**Results for crystals with the spinel structure: minimum direct gaps**

Calculations with revPBE, carried out in FLEUR, gave the minimum direct gaps of 7 crystals with the spinel structure shown in the table. Before the properties were calculated, each structure had been relaxed at the PBEsol level. Unlike the other columns, the mean atomic mass was derived from the chemical formula rather than from the calculations.

```
crystal	minimum direct gap (eV)	mean atomic mass (u)
ZnAl2O4	4.15	26.19
Zn2SiO4	2.68	31.83
ZnGa2O4	2.84	38.40
Sc2ZnO4	3.17	31.33
Mg2SiO4	5.13	20.10
ZnIn2O4	1.45	51.29
Lu2CdSe4	0.66	111.18
```

When the crystals were compared pairwise, the one with the larger minimum direct gap usually had the lower mean atomic mass. An exception was ZnGa2O4, whose minimum direct gap of 2.84 eV exceeded the 2.68 eV of Zn2SiO4, while its mean atomic mass of 38.40 u was higher than the 31.83 u of Zn2SiO4. Moving down the group gave a continuous decrease in the minimum direct gap (ZnAl2O4 4.15 eV, ZnGa2O4 2.84 eV, ZnIn2O4 1.45 eV). The minimum direct gap ranged from 0.66 eV for Lu2CdSe4 to 5.13 eV for Mg2SiO4.